# Crystals with the rock-salt structure: maximum zone-centre phonon frequency without LO shift and lattice parameter a

Calculated values of the maximum zone-centre phonon frequency without LO shift and lattice parameter a for 10 crystals with the rock-salt structure are collected in the table. The calculations used PBEsol in VASP. Only the formula is needed for the mean atomic mass, so it does not depend on the calculations.

<table>
<tr><th>crystal</th><th>mean atomic mass (u)</th><th>max. phonon at Γ, no LO shift (cm⁻¹)</th><th>a (Å)</th></tr>
<tr><td>TlBr</td><td>142</td><td>58.87</td><td>6.56</td></tr>
<tr><td>TlF</td><td>112</td><td>61.36</td><td>5.52</td></tr>
<tr><td>InSe</td><td>97</td><td>100.00</td><td>5.81</td></tr>
<tr><td>YbTe</td><td>150</td><td>112.08</td><td>6.23</td></tr>
<tr><td>PdTe</td><td>117</td><td>145.66</td><td>5.51</td></tr>
<tr><td>AlSb</td><td>74</td><td>181.09</td><td>5.70</td></tr>
<tr><td>CoO</td><td>37</td><td>189.23</td><td>4.16</td></tr>
<tr><td>InSi</td><td>71</td><td>215.21</td><td>5.55</td></tr>
<tr><td>VN</td><td>32</td><td>394.17</td><td>4.08</td></tr>
<tr><td>ScC</td><td>28</td><td>432.67</td><td>4.64</td></tr>
</table>

A higher maximum zone-centre phonon frequency without LO shift mostly goes with a lower mean atomic mass in this table. Compare YbTe with TlF. The maximum zone-centre phonon frequency without LO shift of YbTe is higher (112.08 cm⁻¹ against 61.36 cm⁻¹), while its mean atomic mass is higher (150 u against 112 u). Of all the crystals listed, ScC has the highest maximum zone-centre phonon frequency without LO shift (432.67 cm⁻¹) and TlBr the lowest (58.87 cm⁻¹).